# Shortest interatomic distances computed for a set of crystals that contain arsenic

This table holds the shortest interatomic distances for 10 crystals that contain arsenic. None of it is measured: the numbers were computed with r2SCAN, using the unnamed plane-wave code. The mean atomic mass is not a calculated result. It follows directly from the formula.

```
crystal      structure  mean atomic mass (u)  shortest distance (Å)
Rb2KAsF6         Fm-3m                  39.9                  2.048
GaAlAs2            R3m                  61.6                  2.453
GaAs         rock salt                  72.3                  2.665
GaAs       zinc blende                  72.3                  2.453
CdGeAs2   chalcopyrite                  83.7                  2.446
SbAs         NiAs type                  98.3                  2.918
LaAs         CsCl type                 106.9                  3.242
Ba3As2           P-3m1                 112.4                  3.283
TaAs            I4_1md                 127.9                  2.609
BiAs       zinc blende                 142.0                  2.881
```

- The mean atomic mass and the shortest interatomic distance mostly rise together here, with a few crystals out of step.
- For TaAs and SbAs the rule breaks down. The mean atomic mass is 127.9 u for TaAs and 98.3 u for SbAs, while the shortest interatomic distance is 2.609 Å for TaAs and 2.918 Å for SbAs, so the shortest interatomic distance of TaAs is smaller.
- Of all the entries, Ba3As2 has the largest shortest interatomic distance, at 3.283 Å, and Rb2KAsF6 has the smallest, at 2.048 Å.